# Comparing minimum optical phonon frequency, volume per atom and density among crystals that contain tungsten

For 9 crystals that contain tungsten, the minimum optical phonon frequency, volume per atom and density were computed with SevenNet-0. The program used was SevenNet. The table summarises the results. The mean atomic mass is included for comparison. It is fixed by the formula and is not a computed result.

```
crystal,structure,min. optical phonon at Γ (cm⁻¹),mean atomic mass (u),volume per atom (Å³),density (g/cm³)
VWC2,P-6m2,117.9,64.7,9.895,10.9
HfW3Mo2N6,C2/m,68.3,83.8,10.419,13.4
HfTi2WC4,C2/m,84.0,63.3,10.827,9.7
Hf2NbWC4,C2/m,72.6,85.2,11.674,12.1
Fe8W3Mo,P3m1,84.7,91.2,12.162,12.5
CuWPb2O6,Fm-3m,-161.8,75.8,13.289,9.5
CdWPb2O6,Imm2,-84.5,80.7,15.611,8.6
WSnO5,I4mm,-131.6,54.6,19.371,4.7
WSnSeS3,Ima2,-74.5,79.6,23.556,5.6
```

- When we compare minimum optical phonon frequency and volume per atom, we find that they tend to move in opposite directions: a higher minimum optical phonon frequency mostly goes with a smaller volume per atom.
- The trend does not hold for Fe8W3Mo and HfW3Mo2N6. Although the minimum optical phonon frequency of Fe8W3Mo is higher (84.7 cm⁻¹ compared with 68.3 cm⁻¹), its volume per atom of 12.162 Å³ is larger than the 10.419 Å³ of HfW3Mo2N6.
- The minimum optical phonon frequency ranges from -161.8 cm⁻¹ for CuWPb2O6 to 117.9 cm⁻¹ for VWC2.

It is customary to report imaginary phonon frequencies as negative values, and the table follows that practice. A negative frequency therefore shows that the structure is not stable in this form.